**Computed Grüneisen parameter, maximum zone-centre phonon frequency without LO shift and linear thermal expansion coefficient at 300 K for crystals that contain aluminium**

We report here the Grüneisen parameter, maximum zone-centre phonon frequency without LO shift and linear thermal expansion coefficient at 300 K of 11 crystals that contain aluminium, as calculated at the PBEsol level in Quantum ESPRESSO 7.5.

\begin{tabular}{lrrr}
\hline
crystal & Grüneisen parameter at 300 K & max. phonon at Γ, no LO shift (cm⁻¹) & linear thermal expansion at 300 K (×10⁻⁶/K) \\
\hline
HfAlAu2 (Heusler) & 2.374 & 199.51 & 11.46 \\
AlGaRu2 (Heusler) & 2.036 & 324.31 & 8.80 \\
InAlN2 (R-3m) & 1.959 & 607.73 & 9.37 \\
AlCu2Ru (F-43m) & 1.944 & 317.42 & 10.44 \\
NbAlCu2 (Heusler) & 1.912 & 272.02 & 10.85 \\
VAl3 (I4/mmm) & 1.542 & 391.66 & 10.05 \\
BaAl4 (I4/mmm) & 1.413 & 341.91 & 14.27 \\
NaAlGe (half-Heusler) & 1.367 & 268.70 & 17.30 \\
Al2GaN3 (I-4m2) & 0.794 & 767.27 & 3.32 \\
Al3As2N (I-4m2) & 0.686 & 486.71 & 4.81 \\
Al2SbAs (R3m) & 0.578 & 354.84 & 4.56 \\
\hline
\end{tabular}

Values of the maximum zone-centre phonon frequency without LO shift range from 199.51 cm⁻¹ for HfAlAu2 to 767.27 cm⁻¹ for Al2GaN3. Crystals with a higher maximum zone-centre phonon frequency without LO shift generally have a smaller linear thermal expansion coefficient at 300 K. InAlN2 and Al2SbAs depart from this pattern: with 607.73 cm⁻¹ against 354.84 cm⁻¹, InAlN2 has the higher maximum zone-centre phonon frequency without LO shift, yet its linear thermal expansion coefficient at 300 K of 9.37 ×10⁻⁶/K is larger than the 4.56 ×10⁻⁶/K found for Al2SbAs.